The mean nearest-neighbour distance and formation energy of crystals of space group Amm2

The table below lists the mean nearest-neighbour distance and formation energy of 11 crystals of space group Amm2, all calculated with PBE+D3(BJ) in GPAW.

\begin{tabular}{lrr}
\hline
crystal & mean nearest-neighbour distance (Å) & formation energy (eV/atom) \\
\hline
AlIn3Sb2P2 & 2.5584 & -0.1182 \\
VAsCl & 2.4728 & -0.4921 \\
ScB5P6 & 1.9015 & 0.1868 \\
InB5P6 & 1.8978 & 0.2884 \\
B5SbP6 & 1.9050 & 0.4331 \\
Sb2Br5Cl & 2.7831 & -0.8189 \\
LaYTe6 & 3.1218 & -1.0317 \\
SrZrTe6 & 3.0610 & -0.7087 \\
MgZn3S4 & 2.3404 & -1.0321 \\
TiMoN2F4 & 1.7888 & -1.9106 \\
MoGeN2F4 & 1.7711 & -1.4401 \\
\hline
\end{tabular}

Looking down the mean nearest-neighbour distance column, the largest value belongs to LaYTe6 (3.1218 Å) and the smallest to MoGeN2F4 (1.7711 Å). For these crystals, the mean nearest-neighbour distance and the formation energy appear to vary independently of each other.